All values in the table were calculated with PET-OMat-S using UPET. They cover the mean nearest-neighbour distance and formation energy of 13 crystals of three elements.

```
crystal          mean nearest-neighbour distance (Å)  formation energy (eV/atom)
Ga3InN4 (Amm2)                                  1.99                     -0.3247
Ti4C3N (R-3m)                                   2.15                     -1.1258
TiW5N6 (P-31m)                                  2.19                     -0.5105
YSc2N3 (C2/c)                                   2.27                     -1.8572
AlFe3Ge (Pm-3m)                                 2.35                      0.7783
Mn2CrCo (Pmm2)                                  2.45                      0.0296
Mg2TeS (P3m1)                                   2.57                     -1.0924
CeCrRu (Imma)                                   2.60                     -0.0811
BaPtSi (P2_13)                                  2.65                     -0.8803
MgHfSe3 (R-3)                                   2.66                     -1.2369
Al6InSb7 (R3m)                                  2.71                     -0.1329
Ca2ZnBi2 (Ibam)                                 2.97                     -0.6029
KLaAs (Imm2)                                    3.13                     -0.5694
```

In this set, knowing the mean nearest-neighbour distance gives no useful indication of the formation energy. AlFe3Ge has the highest formation energy in the table (0.7783 eV/atom), and YSc2N3 has the lowest formation energy (-1.8572 eV/atom).